Computed change in volume per atom and distance to the site's neighbours across point defects in crystals that contain antimony

For 11 point defects in crystals that contain antimony, the change in volume per atom and distance to the site's neighbours were calculated with PET-MAD-S 1.6 using UPET. The results are given below.

<table>
<tr><th>crystal</th><th>crystal structure</th><th>defect</th><th>change in volume (%)</th><th>mean distance to neighbours (Å)</th></tr>
<tr><td>In2SbP</td><td>P3m1</td><td>25% S</td><td>-2.745</td><td>2.69</td></tr>
<tr><td>Ga2SbAs</td><td>Pmm2</td><td>25% Ge, −0.8% biaxial strain in the (100) plane</td><td>-1.674</td><td>2.44</td></tr>
<tr><td>Ag3Sb</td><td>Pmmn</td><td>25% Si, +1% biaxial strain in the (010) plane</td><td>-1.577</td><td>2.94</td></tr>
<tr><td>In5BiSb4</td><td>R3m</td><td>Cd-doped, cell of 30 atoms</td><td>-0.346</td><td>2.81</td></tr>
<tr><td>WMoSb2P2</td><td>Cm</td><td>8.33% Te</td><td>0.155</td><td>2.71</td></tr>
<tr><td>Al2In4Sb3P3</td><td>Cm</td><td>16.7% Ge</td><td>0.399</td><td>2.56</td></tr>
<tr><td>Al3GaIn2Sb6</td><td>Cm</td><td>8.33% Te</td><td>0.436</td><td>2.86</td></tr>
<tr><td>LaPd2Sb2</td><td>P4/nmm</td><td>K-doped, cell of 30 atoms</td><td>0.518</td><td>3.61</td></tr>
<tr><td>Al2SbP</td><td>P3m1</td><td>11.1% Si</td><td>0.606</td><td>2.45</td></tr>
<tr><td>Mg3Sb2</td><td>P-3m1</td><td>In-doped, cell of 30 atoms</td><td>0.721</td><td>3.04</td></tr>
<tr><td>Ga7Sb4As3</td><td>Cm</td><td>14.3% Ge</td><td>1.427</td><td>2.56</td></tr>
</table>

The largest change in volume per atom in the table belongs to Ga7Sb4As3 with 14.3% Ge, at 1.427 %. The smallest change in volume per atom belongs to In2SbP with 25% S, at -2.745 %. No consistent relation between the change in volume per atom and the distance to the site's neighbours is apparent here.